Summary of substitution energy and maximum gap near the Fermi level for point defects in crystals that contain arsenic

Below are the substitution energy and maximum gap near the Fermi level of 9 point defects in crystals that contain arsenic, as calculated using PBE in VASP 6.6.1.

<table>
<tr><th>crystal</th><th>crystal structure</th><th>defect</th><th>substitution energy (eV)</th><th>max. gap near the Fermi level (eV)</th></tr>
<tr><td>Al3AsP2</td><td>Cm</td><td>S-doped, cell of 24 atoms</td><td>0.061</td><td>1.4</td></tr>
<tr><td>Ga5AsP4</td><td>I-4</td><td>Sb-doped, cell of 40 atoms</td><td>0.704</td><td>1.2</td></tr>
<tr><td>Al3GaInAs5</td><td>R3m</td><td>Sn-doped, cell of 40 atoms</td><td>0.883</td><td>0.4</td></tr>
<tr><td>Al2Ga3As5</td><td>R3m</td><td>Si-doped, cell of 30 atoms</td><td>1.482</td><td>0.5</td></tr>
<tr><td>Al2Ga5As6P</td><td>R3m</td><td>Sn-doped, cell of 42 atoms</td><td>1.608</td><td>0.5</td></tr>
<tr><td>Al4Sb2AsP</td><td>R3m</td><td>Si-doped, cell of 32 atoms</td><td>1.614</td><td>0.7</td></tr>
<tr><td>KMgAs</td><td>Pmmn</td><td>Ag-doped, −3% biaxial strain in the (100) plane, cell of 24 atoms</td><td>1.701</td><td>1.1</td></tr>
<tr><td>Al2AsP</td><td>P-4m2</td><td>Ge-doped, cell of 32 atoms</td><td>1.888</td><td>1.0</td></tr>
<tr><td>AlInAsP</td><td>P3m1</td><td>C-doped, cell of 36 atoms</td><td>2.157</td><td>0.7</td></tr>
</table>

The substitution energy shows no clear dependence on the maximum gap near the Fermi level in these results. For maximum gap near the Fermi level, the extremes are S-doped Al3AsP2 at 1.4 eV and Sn-doped Al3GaInAs5 at 0.4 eV, the former being the largest and the latter the smallest in the table. The 4 crystals that contain gallium have a mean maximum gap near the Fermi level of 0.7 eV, against 1.0 eV for the remainder. All defects are taken as neutral. Energies refer to exchange of atoms with the pure elements.